Values: net spin moment per atom and density of states near the Fermi level of 10 crystals that contain manganese, obtained from PBEsol calculations run in VASP.

| crystal | structure | net moment per atom (μB) | DOS within 0.2 eV of the Fermi level (states/eV per atom) |
|---|---|---|---|
| CaZrMn2Co2 | Imm2 | 0.77 | 1.03 |
| Mn3InO6 | R3 | 1.20 | 0.32 |
| Mn2FeSe2S | P3m1 | 1.63 | 0.63 |
| Mn2Ni4AuSi | R-3m | 0.98 | 0.70 |
| MnNi2Pt | Cmmm | 1.26 | 0.91 |
| Sr2TiMnTe6 | P-3m1 | 0.32 | 0.59 |
| Mn3Zn2Cd | Cmmm | 1.53 | 0.86 |
| MgMnBi2 | P4/nmm | 0.00 | 0.64 |
| Mn2Ni2N | Cmmm | 1.16 | 0.77 |
| Mn3AlNi4 | Im-3m | 1.59 | 0.79 |

Mn2FeSe2S has the largest net spin moment per atom in the table, 1.63 μB, and MgMnBi2 the smallest, 0.00 μB. The density of states near the Fermi level does not follow the net spin moment per atom in any clear way here.

Such calculations cannot tell whether each of these crystals can be made. Some exist only on paper.